## Calculated surface energy, ionisation energy, minimum direct gap and mean nearest-neighbour distance of films that contain gallium

For 13 films that contain gallium I calculated the surface energy, ionisation energy, minimum direct gap and mean nearest-neighbour distance with PBEsol, using VASP, and the following table sets out the results.

```
crystal              crystal structure    film  surface energy (J/m²)  ionisation energy (eV)  minimum direct gap (eV)  mean nearest-neighbour distance (Å)
AlGa2P3(11-20)                    P3m1   3.9 Å                   0.74                   5.730                    2.044                                2.285
Ga5As2P3(100)                       C2   8.7 Å                   1.12                   4.920                    1.072                                2.418
Ga3In2Sb5(100)                    Imm2   8.9 Å                   0.50                   4.587                    0.691                                2.678
GaInP2(11-20)                      R3m  10.0 Å                   0.70                   5.237                    1.287                                2.386
Sc3Ga2N5(100)                     C2/m  18.0 Å                   2.71                   4.373                    0.953                                2.088
GaAlN2(010)                         Cm   7.9 Å                   2.15                   5.789                    2.215                                1.860
Sr3GaN3(0001)                   P6_3/m  13.4 Å                   0.57                   3.497                    0.752                                2.183
Al3Ga2As3P2(100)                  Imm2   4.0 Å                   0.67                   5.450                    1.738                                2.349
Al3Ga2Sb2As3(11-20)                R3m   8.3 Å                   0.60                   4.994                    1.171                                2.508
AlGaO3(100)                       C2/m  17.7 Å                   0.56                   7.114                    3.317                                1.809
Al4GaP5(100)                      Imm2   3.9 Å                   0.79                   5.950                    2.162                                2.290
GaIn2AsP2(010)                    Imm2  12.3 Å                   0.71                   4.971                    0.897                                2.437
GaIn4As5(11-20)                    R3m   6.4 Å                   0.58                   4.947                    0.675                                2.575
```

Broadly, I see minimum direct gap and ionisation energy rising and falling together here, in the sense that a larger minimum direct gap tends to come with a higher ionisation energy. I would point to Sc3Ga2N5(100) and GaIn4As5(11-20) as a case that goes against this. Although Sc3Ga2N5(100) has the larger minimum direct gap (0.953 eV, compared with 0.675 eV), its ionisation energy (4.373 eV) is lower than that of GaIn4As5(11-20) (4.947 eV). Among the 6 crystals that contain aluminium, the minimum direct gap averages 2.108 eV. Among the others it averages 0.904 eV.